For this exercise we computed the isotopically pure lattice thermal conductivity at 300 K and heat capacity at 300 K of 7 crystals of space group P6_3/mmc with PET-OMAD-S, using UPET 0.3.1, and collected the results in the following table.

| crystal | lattice thermal conductivity at 300 K, single isotopes (W/(m K)) | isobaric heat capacity at 300 K (J/(K·mol of atoms)) |
|---|---|---|
| C | 1991 | 7 |
| AlCuO2 | 47 | 18 |
| AlAgO2 | 40 | 19 |
| Si | 97 | 20 |
| GaAgO2 | 20 | 20 |
| YCuO2 | 19 | 20 |
| Sn | 8 | 24 |

The isotopically pure lattice thermal conductivity at 300 K ranges from 8 W/(m K) for Sn up to 1991 W/(m K) for C. On the whole, the isotopically pure lattice thermal conductivity at 300 K falls as the heat capacity at 300 K rises: where the heat capacity at 300 K is higher, the isotopically pure lattice thermal conductivity at 300 K is usually lower. You can see an exception in Si and AlAgO2: Si has the higher heat capacity at 300 K of the two, 20 J/(K·mol of atoms) compared with 19 J/(K·mol of atoms), and still its isotopically pure lattice thermal conductivity at 300 K (97 W/(m K)) is higher than that of AlAgO2 (40 W/(m K)). Grouping the crystals gives the following means for the isotopically pure lattice thermal conductivity at 300 K: 32 W/(m K) for the 4 that contain oxygen, and 699 W/(m K) for the remainder.